# The mean nearest-neighbour distance and density of crystals of space group P3m1 from calculation

We calculated the mean nearest-neighbour distance and density of 14 crystals of space group P3m1 with rev-vdW-DF2, using VASP 6.6.1, and collected the results in the table below. The mean atomic mass was not a result of the calculations but followed from the chemical formula.

| crystal | mean atomic mass (u) | mean nearest-neighbour distance (Å) | density (g/cm³) |
|---|---|---|---|
| TaWSe3S | 105.63 | 2.532 | 8.493 |
| W2Sn2Te3Se5 | 115.23 | 2.731 | 7.663 |
| Pt2Sn2Se7S | 101.04 | 2.621 | 7.330 |
| ZrPbAsN | 96.84 | 2.444 | 7.191 |
| BaInAuAs2 | 119.79 | 2.801 | 7.099 |
| ZnSnPbTe3 | 129.01 | 3.008 | 7.084 |
| BiSbTe3 | 142.71 | 3.091 | 7.035 |
| FeWSeS3 | 69.14 | 2.371 | 6.525 |
| HfMoTeS3 | 83.04 | 2.540 | 6.452 |
| Zr3MoTe4Se4 | 99.66 | 2.756 | 6.287 |
| Nb2TeSe2S | 83.90 | 2.597 | 6.202 |
| Zr3Ge2Sn3C4 | 68.59 | 2.267 | 5.837 |
| MoSn2Se3S3 | 74.05 | 2.596 | 5.449 |
| Ti4SeS7 | 41.24 | 2.430 | 3.515 |

Crystals with a higher mean atomic mass mostly showed a larger mean nearest-neighbour distance as well. Against this tendency, the mean atomic mass of TaWSe3S (105.63 u) exceeded that of Nb2TeSe2S (83.90 u), while the mean nearest-neighbour distance of TaWSe3S, at 2.532 Å, was smaller than that of Nb2TeSe2S, at 2.597 Å. The mean nearest-neighbour distance ranged from 2.267 Å for Zr3Ge2Sn3C4 to 3.091 Å for BiSbTe3.